Calculated surface energy and mean nearest-neighbour distance for films that contain phosphorus

Each row of the table is one of 13 films that contain phosphorus, and the columns give the surface energy and mean nearest-neighbour distance. All values come from calculations with MACE-MPA-0, run in MACE 0.3.16.

| crystal | crystal structure | film | surface energy (J/m²) | mean nearest-neighbour distance (Å) |
|---|---|---|---|---|
| In6Sb3AsP2(10-10) | P31m | 6.7 Å | 0.363 | 2.627 |
| In5AsP4(100) | I-4m2 | 6.4 Å | 0.550 | 2.553 |
| NbPS(001) | Immm | 18.0 Å | 1.536 | 2.491 |
| MoP2(100) | C2/m | 14.9 Å | 1.497 | 2.421 |
| Ga4InP5(11-20) | R3m | 5.9 Å | 0.657 | 2.361 |
| FeMoP(100) | Pnma | 11.8 Å | 2.693 | 2.301 |
| AlP(11-20) | wurtzite | 3.9 Å | 0.700 | 2.291 |
| Mn2CoNiP2(100) | Pmn2_1 | 5.1 Å | 1.848 | 2.264 |
| NiP2(001) | Pa-3 | 13.5 Å | 0.903 | 2.216 |
| Co2P(010) | Pnma | 3.5 Å | 2.118 | 2.161 |
| AlB2P3(110) | Cmc2_1 | 10.3 Å | 0.830 | 2.008 |
| Al2Ga2PN3(11-20) | P3m1 | 5.0 Å | 1.158 | 1.927 |
| Li4PC2N3(110) | Amm2 | 4.0 Å | 0.226 | 1.582 |

Of all crystals in the table, FeMoP(100) has the highest surface energy (2.693 J/m²) and Li4PC2N3(110) the lowest (0.226 J/m²). Comparing the surface energy with the mean nearest-neighbour distance across the table, no clear pattern appears. Among the crystals, 3 contain indium. Their mean surface energy is 0.523 J/m², compared with 1.351 J/m² for the others.